# Calculated volume per atom and band gap for crystals of space group C2 that contain phosphorus

The table summarizes the volume per atom and band gap computed for 14 crystals of space group C2 that contain phosphorus, using the PBE method as implemented in CP2K 2026.2. Unlike the other quantities, the mean atomic mass is fixed by the chemical formula and requires no calculation. Band gaps obtained with PBE are usually smaller than measured ones.

```
crystal	volume per atom (Å³)	band gap (eV)	mean atomic mass (u)
Nb4AsP3	16.464	0.000	67
NaCrP2S7	24.139	1.313	33
AuAsP2O7	13.521	2.006	41
Zn2Ge2AsP3	21.438	0.784	55
TaNbP2	15.981	0.000	84
Ga2In4As5P	27.333	0.000	84
CsCrP2Se7	32.280	0.851	73
Au2AsPO8	15.983	1.722	52
Zn2Ge2As3P	22.975	0.168	66
KCrP2O7	15.736	1.968	24
Nb6As5P	17.501	0.000	80
Al5In3As2P6	23.541	1.634	51
In4SbAsP2	29.845	0.000	90
Zn2Sn2AsP3	24.231	0.404	67
```

A larger band gap is generally accompanied by a lower mean atomic mass, although the trend is not strict. An exception is provided by CsCrP2Se7 and Zn2Ge2As3P: CsCrP2Se7 has the larger band gap (0.851 eV against 0.168 eV), yet its mean atomic mass is higher (73 u against 66 u). The trend is also broken by Au2AsPO8 and NaCrP2S7, since the band gap of Au2AsPO8 (1.722 eV) is larger than that of NaCrP2S7 (1.313 eV), while the mean atomic mass of Au2AsPO8 (52 u) is higher than that of NaCrP2S7 (33 u). The mean band gap is 1.899 eV for the 3 members that contain oxygen and 0.469 eV for the remainder of the set.